# The density, mean nearest-neighbour distance and density of states near the Fermi level of crystals of space group Cmmm

Calculations with PBEsol in VASP give the density, mean nearest-neighbour distance and density of states near the Fermi level of 12 crystals of space group Cmmm, collected in the table. The mean atomic mass is not a calculated result but follows from the chemical formula.

<table>
<tr><th>crystal</th><th>mean atomic mass (u)</th><th>density (g/cm³)</th><th>mean nearest-neighbour distance (Å)</th><th>DOS within 0.2 eV of the Fermi level (states/eV per atom)</th></tr>
<tr><td>PtIr7</td><td>192.58</td><td>22.532</td><td>2.7004</td><td>0.98</td></tr>
<tr><td>ZrTa</td><td>136.09</td><td>11.617</td><td>2.9041</td><td>1.63</td></tr>
<tr><td>HfTiGe2</td><td>92.90</td><td>9.125</td><td>2.6345</td><td>0.48</td></tr>
<tr><td>ZrTa3C4</td><td>85.26</td><td>12.485</td><td>2.2281</td><td>0.30</td></tr>
<tr><td>Hf2TiTaN4</td><td>80.23</td><td>12.497</td><td>2.1907</td><td>0.39</td></tr>
<tr><td>LuWO4</td><td>70.47</td><td>9.351</td><td>1.9929</td><td>0.47</td></tr>
<tr><td>SrCd2S3</td><td>68.10</td><td>4.483</td><td>2.6150</td><td>0.15</td></tr>
<tr><td>Mn6AlGa</td><td>53.29</td><td>7.411</td><td>2.5348</td><td>0.93</td></tr>
<tr><td>Mo2Si2CN</td><td>45.68</td><td>6.546</td><td>1.9683</td><td>0.55</td></tr>
<tr><td>Al2Cu</td><td>39.17</td><td>4.558</td><td>2.6831</td><td>0.35</td></tr>
<tr><td>ZrNbSi2N4</td><td>37.04</td><td>5.774</td><td>2.1804</td><td>0.39</td></tr>
<tr><td>TiSiC</td><td>29.32</td><td>4.216</td><td>1.9643</td><td>0.53</td></tr>
</table>

In most cases, the density is higher where the mean atomic mass is higher. ZrTa departs from this trend: its mean atomic mass of 136.09 u exceeds the 80.23 u of Hf2TiTaN4, yet its density of 11.617 g/cm³ is lower than the 12.497 g/cm³ of Hf2TiTaN4.

Comparing ZrTa with Hf2TiTaN4, the former has the heavier atoms yet the lower density. The difference in volume per atom, 19.5 Å³ versus 10.7 Å³, explains this. Among these crystals, the density of PtIr7 is highest, at 22.532 g/cm³. That of TiSiC is lowest, at 4.216 g/cm³. The 3 crystals that contain silicon have a mean density of 5.512 g/cm³, the others one of 10.451 g/cm³.